### Computed density of states near the Fermi level and lattice parameter a of crystals with the rock-salt structure

This table collects calculated density of states near the Fermi level and lattice parameter a for 10 crystals with the rock-salt structure. The calculations used rev-vdW-DF2 and were carried out in VASP 6.6.1.

```
crystal  DOS within 0.2 eV of the Fermi level (states/eV per atom)  a (Å)
CdTe                                                           0.5  6.082
LaS                                                            0.6  5.849
GaSe                                                           0.4  5.505
MnS                                                            0.6  5.020
PaN                                                            0.6  4.938
ZrN                                                            0.3  4.579
HfN                                                            0.3  4.515
GeC                                                            0.4  4.375
MoN                                                            0.9  4.323
TiN                                                            0.4  4.230
```

Knowing the density of states near the Fermi level of a crystal here says little about its lattice parameter a.